## Computed formation energies for crystals of space group Immm

Computed with PBE (ABINIT): formation energies for 9 crystals of space group Immm. The mean atomic mass needs no calculation, just the formula.

| crystal | formation energy (eV/atom) | mean atomic mass (u) |
|---|---|---|
| Si2GeSnO8 | -1.98 | 31.3 |
| YAl4N5 | -1.11 | 26.7 |
| LuSc2N3 | -1.87 | 51.2 |
| Zr2NbC3 | -0.83 | 51.9 |
| GeSn3O8 | -1.54 | 46.4 |
| CrMoB4 | -0.31 | 31.9 |
| YIn4N5 | -0.08 | 61.8 |
| YSc4N5 | -1.85 | 33.9 |
| TaBi2SbO8 | -1.60 | 70.7 |

There is no clear relation between the mean atomic mass and the formation energy in this table.